The following 17 crystals of space group Pm are listed with their density, maximum zone-centre phonon frequency without LO shift and minimum optical phonon frequency, as calculated in MACE with MACE-MPA-0+D3(BJ). Mean atomic mass is fixed by the formula and is not a calculated quantity.

```
crystal,mean atomic mass (u),density (g/cm³),"max. phonon at Γ, no LO shift (cm⁻¹)",min. optical phonon at Γ (cm⁻¹)
ZnAl6SiN8,22.96,3.6,928.5,126.4
Si3Pb3N8,58.42,7.1,875.0,34.6
ZnGa6SiN8,38.99,5.8,857.7,100.0
SiGeSnN4,39.35,5.2,832.5,56.5
ZnIn6SiN8,55.90,6.3,768.1,61.1
Hf2TiPb3O9,78.03,9.3,758.8,-71.5
TiSn2Pb3O9,70.06,8.6,714.8,-58.1
Mg2CdSn5O8,55.16,5.4,569.6,13.8
LaLuY2O6,58.77,7.0,567.0,76.9
Y2AlGaIn2N6,49.02,6.8,559.3,62.3
Al4Ga2As3P3,47.09,3.6,424.1,67.7
HfPtSe3S,107.09,8.2,338.1,61.6
ZrTiP2Cl2,45.32,3.3,329.6,83.2
W3MoTe3Se5,118.76,8.9,310.8,22.1
In4Te2SeS,103.19,5.3,254.9,37.4
HfTiAs2Br2,89.33,6.0,232.6,77.0
Bi2Sb2Te3Se3,128.12,7.1,179.7,45.1
```

The table shows a tendency toward a lower mean atomic mass in crystals with a higher maximum zone-centre phonon frequency without LO shift. Against the tendency: maximum zone-centre phonon frequency without LO shift 758.8 cm⁻¹ for Hf2TiPb3O9 and 329.6 cm⁻¹ for ZrTiP2Cl2, mean atomic mass 78.03 u and 45.32 u. The mean atomic mass of Hf2TiPb3O9 is thus higher despite its higher maximum zone-centre phonon frequency without LO shift.

Mean maximum zone-centre phonon frequency without LO shift: 852.4 cm⁻¹ for the 5 crystals that contain silicon, 436.6 cm⁻¹ for the rest. The maximum zone-centre phonon frequency without LO shift of ZnAl6SiN8, 928.5 cm⁻¹, is the highest in the table. That of Bi2Sb2Te3Se3, 179.7 cm⁻¹, is the lowest.

Sign convention: imaginary phonon frequencies are reported as negative. Their presence marks the structure as unstable in this form.